Calculated values of formation energy and minimum direct gap are reported here for 15 crystals that contain sulfur. They were obtained with GPAW at the r2SCAN level. The mean atomic mass requires no calculation, being determined by the composition of each crystal. It should be borne in mind that these calculations give no indication of whether every crystal listed can be synthesised. Some are known only as hypothetical structures.

```
crystal,structure,mean atomic mass (u),formation energy (eV/atom),minimum direct gap (eV)
LiHS,Ama2,13,-0.880,3.94
SrC2S2N2,C2/c,29,-0.600,4.29
TiP2S6,Fdd2,34,-0.722,1.67
MgTiS3,P1,34,-1.479,0.40
Sc2CdS4,spinel,47,-1.860,1.37
ZnS,NiAs type,49,-0.660,2.38
Mg3Zn2Cd3S8,Pm,50,-1.172,2.41
MgZnCd2S4,P3m1,55,-1.057,2.00
GaCuSeS,P-4,61,-0.645,0.93
Ta2S5,Pbam,75,-0.855,0.82
HfTi2Pb3S9,Cmmm,79,-1.048,0.58
TaTlS3,Pnma,96,-0.987,0.75
HgPb2S3,Immm,119,-0.484,1.29
Pb5Se4S,Immm,138,-0.672,0.62
Pb2TeS,P4/mmm,144,-0.505,0.26
```

The values of minimum direct gap span the interval between 0.26 eV, for Pb2TeS, and 4.29 eV, for SrC2S2N2. In most cases, a crystal whose minimum direct gap is larger has a mean atomic mass that is lower. The trend does not hold for HgPb2S3 and MgTiS3. The minimum direct gap is larger for HgPb2S3 (1.29 eV) than for MgTiS3 (0.40 eV), but the mean atomic mass of HgPb2S3, 119 u, is higher than the 34 u of MgTiS3. The 4 crystals that contain lead have a mean minimum direct gap of 0.69 eV, compared with 1.91 eV for the remainder.